Volume per atom, density of states near the Fermi level and density of crystals of two elements, a worked exercise

We begin with a table of 11 crystals of two elements, giving the volume per atom, density of states near the Fermi level and density of each as calculated with AM05 in the program SIESTA 5.4.2.

| crystal | volume per atom (Å³) | DOS within 0.2 eV of the Fermi level (states/eV per atom) | density (g/cm³) |
|---|---|---|---|
| NaIn2 (P6/mmm) | 25.91 | 0.5 | 5.4 |
| TiPt3 (Cu3Au type) | 14.71 | 0.4 | 17.9 |
| Ru2Mo (C2/m) | 13.97 | 0.8 | 11.8 |
| TaAg (Cmmm) | 17.06 | 0.6 | 14.1 |
| Co3Si2 (P-6m2) | 11.45 | 1.0 | 6.8 |
| CaAl2 (cubic Laves) | 20.77 | 0.5 | 2.5 |
| AgSn3 (P-3m1) | 24.17 | 0.5 | 8.0 |
| NiRu (P4/mmm) | 11.86 | 1.3 | 11.2 |
| NbCo3 (Cu3Au type) | 11.55 | 1.1 | 9.7 |
| MgAg3 (Cu3Au type) | 17.27 | 0.3 | 8.4 |
| Co3Cu2 (C2/m) | 10.66 | 1.1 | 9.5 |

As a general tendency, where the density of states near the Fermi level is higher, the volume per atom is smaller. This does not hold for every pair. Although the density of states near the Fermi level of NaIn2 (0.5 states/eV per atom) is higher than that of MgAg3 (0.3 states/eV per atom), the volume per atom of NaIn2 is larger: 25.91 Å³ against 17.27 Å³. Likewise, CaAl2 has a higher density of states near the Fermi level than TiPt3 (0.5 states/eV per atom and 0.4 states/eV per atom respectively), while its volume per atom is larger (20.77 Å³ and 14.71 Å³). Of the crystals listed, 3 contain cobalt. Their mean volume per atom is 11.22 Å³, against 18.21 Å³ for the others. At one end of the range of volumes per atom stands NaIn2, with 25.91 Å³. At the other end is Co3Cu2, with 10.66 Å³.